Calculation of formation energy, density and mean nearest-neighbour distance for crystals that contain gallium

For 16 crystals that contain gallium, the formation energy, density and mean nearest-neighbour distance were calculated with MACE-MPA-0 using MACE 0.3.16, and the values are given below.

```
crystal	formation energy (eV/atom)	density (g/cm³)	mean nearest-neighbour distance (Å)
LuGa5Co (P4/mmm)	-0.458	8.167	2.603
ZnGa4CdO8 (F-43m)	-1.855	6.107	2.027
Al4GaIn3O12 (R3)	-2.423	5.767	1.935
YGa5N6 (Cm)	-0.615	5.745	1.972
Sc2GaIn3Cu6O12 (P-31m)	-1.698	5.542	1.929
ScGa5N6 (Cm)	-0.693	5.474	1.966
Ga4SbAs2P (Cm)	-0.295	4.960	2.453
AlGa2BN4 (Cm)	-0.699	4.899	1.752
AlGa4SbAs4 (Cm)	-0.320	4.885	2.499
Sc2GaInN4 (Pm)	-0.945	4.866	2.045
Al4Ga3InN8 (Cm)	-0.895	4.845	1.927
ZrTi3Al3Ga (Pm)	-0.417	4.771	2.810
Al2Ga3SbAs4 (R3m)	-0.346	4.620	2.491
Mg2GaCuTe4 (I-42m)	-0.581	4.563	2.686
ZnAlGaO4 (I-4)	-2.250	4.143	1.832
Al3GaAs2P2 (Pm)	-0.510	3.394	2.408
```

In this set, the density and the formation energy appear to be unrelated. The highest density in the table is found for LuGa5Co (8.167 g/cm³), the lowest for Al3GaAs2P2 (3.394 g/cm³). Averaged over the 8 crystals that contain aluminium, the density is 4.665 g/cm³, while the remaining crystals average 5.678 g/cm³. A clear difference in formation energy is found between Sc2GaIn3Cu6O12 (-1.698 eV/atom) and ScGa5N6 (-0.693 eV/atom), despite a nearly identical density of 5.542 g/cm³ and 5.474 g/cm³.